Computed maximum atomic spin moments for a set of crystals of two elements

For 8 crystals of two elements, we report the maximum atomic spin moments as obtained from calculations with LDA (VWN), run in FLEUR MaX-R8.1. The crystal structures used here had already been relaxed with PBE+D3(BJ) before these calculations were run. Unlike the other columns, the mean atomic mass is not calculated in these runs. It is derived from the formula alone.

| crystal | structure | max. spin moment of an atom (μB) | mean atomic mass (u) |
|---|---|---|---|
| VI2 | CdI2 type | 2.560 | 101.58 |
| NiBr2 | R-3m | 1.339 | 72.83 |
| CrBr2 | rutile | 3.533 | 70.60 |
| CrBr2 | C2/m | 3.517 | 70.60 |
| CrBr2 | CdI2 type | 3.520 | 70.60 |
| VBr2 | CdI2 type | 2.575 | 70.25 |
| VCl2 | CdI2 type | 2.562 | 40.61 |
| VS2 | P6_3/mmc | 0.006 | 38.35 |

In this table, the maximum atomic spin moment and the mean atomic mass show no clear relation to each other. The maximum atomic spin moment follows no single direction through the series VCl2 2.562 μB, VBr2 2.575 μB, VI2 2.560 μB, in which only one element changes, going down its group.